Bulk modulus, longitudinal speed of sound and mean nearest-neighbour distance for crystals of space group I-4

I calculated the bulk modulus, longitudinal speed of sound and mean nearest-neighbour distance for 15 crystals of space group I-4 with MACE-MPA-0, using MACE, and list the results below. Note on the table: the mean atomic mass is taken from the formula and is not a calculated quantity.

| crystal | mean atomic mass (u) | bulk modulus (GPa) | longitudinal speed of sound (km/s) | mean nearest-neighbour distance (Å) |
|---|---|---|---|---|
| Si4SnC5 | 29.1 | 189.2 | 9.36 | 1.9281 |
| ScAl2InN4 | 33.7 | 155.5 | 7.45 | 1.9674 |
| Ge5SnN8 | 42.4 | 171.3 | 6.98 | 1.8782 |
| Ga4InN5 | 46.4 | 146.9 | 6.50 | 1.9829 |
| Mg2SiSnP4 | 39.9 | 77.4 | 6.36 | 2.3698 |
| HfGe2SnO8 | 47.5 | 197.1 | 6.28 | 1.8513 |
| LuV2BiO8 | 51.2 | 139.9 | 5.54 | 1.8624 |
| Ga2CdO4 | 45.1 | 71.4 | 4.67 | 1.9186 |
| SiGeS4 | 38.2 | 23.0 | 4.09 | 2.1687 |
| AlGa4Sb5 | 91.5 | 50.1 | 4.07 | 2.6816 |
| BaSrAu4O8 | 81.5 | 82.6 | 3.84 | 2.1334 |
| ZrHfSiGeSe8 | 83.5 | 61.4 | 3.70 | 2.4673 |
| AlGaAg2Se4 | 78.5 | 48.3 | 3.70 | 2.4952 |
| AlCuHg2Se4 | 100.9 | 48.5 | 3.35 | 2.5107 |
| GeSnS4 | 53.3 | 17.6 | 3.16 | 2.2762 |

On the whole, the longitudinal speed of sound rises with the bulk modulus, though not for every pair. ZrHfSiGeSe8 and SiGeS4 go against this: ZrHfSiGeSe8 has the higher bulk modulus of the two (61.4 GPa against 23.0 GPa), yet its longitudinal speed of sound is lower (3.70 km/s against 4.09 km/s). There is a further exception in my results. For HfGe2SnO8 I obtain a bulk modulus of 197.1 GPa and a longitudinal speed of sound of 6.28 km/s, whereas for ScAl2InN4 the values are 155.5 GPa and 7.45 km/s. So HfGe2SnO8 has the higher bulk modulus, yet its longitudinal speed of sound is lower than that of ScAl2InN4. The longitudinal speed of sound ranges from 3.16 km/s for GeSnS4 to 9.36 km/s for Si4SnC5.